Calculated band gap, formation energy and effective electron mass for crystals of space group R3m

The following 12 crystals of space group R3m were calculated with PBEsol. The program was GPAW. The table shows their band gap, formation energy and effective electron mass. One column differs in kind. The mean atomic mass follows from the formula and is not a calculated result.

| crystal | mean atomic mass (u) | band gap (eV) | formation energy (eV/atom) | electron mass (mₑ) |
|---|---|---|---|---|
| Ca3AsPO8 | 27.24 | 4.435 | -2.58 | 0.51 |
| Bi3AsS3 | 114.01 | 1.010 | -0.09 | 1.03 |
| Al3Ga4InAs8 | 67.13 | 0.529 | -0.33 | 0.04 |
| AlBSbAs | 58.62 | 0.597 | 0.05 | 0.32 |
| Hf2CoCuGe2 | 104.12 | 0.800 | -0.58 | 0.47 |
| ZrTiSn2O6 | 47.25 | 2.010 | -2.43 | 1.34 |
| MgPbTeSe | 109.52 | 0.403 | -0.71 | 0.22 |
| VTlC2 | 69.84 | 0.342 | 0.99 | 0.21 |
| ScAgS2 | 54.24 | 1.000 | -1.27 | 0.65 |
| Al3In2SbAs4 | 73.20 | 0.348 | -0.25 | 0.05 |
| AlBN2 | 16.45 | 3.011 | -1.01 | 0.42 |
| BaSr2TiWO8 | 51.71 | 3.429 | -2.84 | 2.50 |

At the top of the range lies Ca3AsPO8, with a band gap of 4.435 eV. At the bottom lies VTlC2, with 0.342 eV. The effective electron mass and the band gap tend to rise together. Where the effective electron mass is larger, the band gap is mostly larger too. Compare ZrTiSn2O6 and Ca3AsPO8. The effective electron mass of ZrTiSn2O6 is larger, at 1.34 mₑ against 0.51 mₑ. Yet its band gap is smaller: 2.010 eV against 4.435 eV.